### Crystals that contain hydrogen: effective electron mass and minimum direct gap

Calculations with LDA, performed in GPAW, provide the effective electron mass and minimum direct gap of the 7 crystals that contain hydrogen tabulated below. Prior to these calculations, the structures had been relaxed with PBEsol.

```
crystal    structure  electron mass (mₑ)  minimum direct gap (eV)
AgHF2           R-3m                0.54                     1.23
Mg3H2Cl4      I4/mmm                0.63                     3.54
CsPTeH2O3         Cm                0.62                     2.55
KPTeH2O3          Cm                0.55                     2.89
BeH2          P3_121                0.94                     6.96
Li2PdH4       I4/mmm                0.33                     1.96
Na2PtH4       I4/mmm                0.51                     1.96
```

Among the entries, BeH2 has the largest effective electron mass, at 0.94 mₑ, and Li2PdH4 has the smallest effective electron mass, at 0.33 mₑ. Ordering the crystals by minimum direct gap shows that the effective electron mass mostly follows. Those with a larger minimum direct gap usually have a larger effective electron mass. A counterexample is provided by Li2PdH4 and AgHF2. The former has the larger minimum direct gap, 1.96 eV as opposed to 1.23 eV, but the smaller effective electron mass, 0.33 mₑ as opposed to 0.54 mₑ.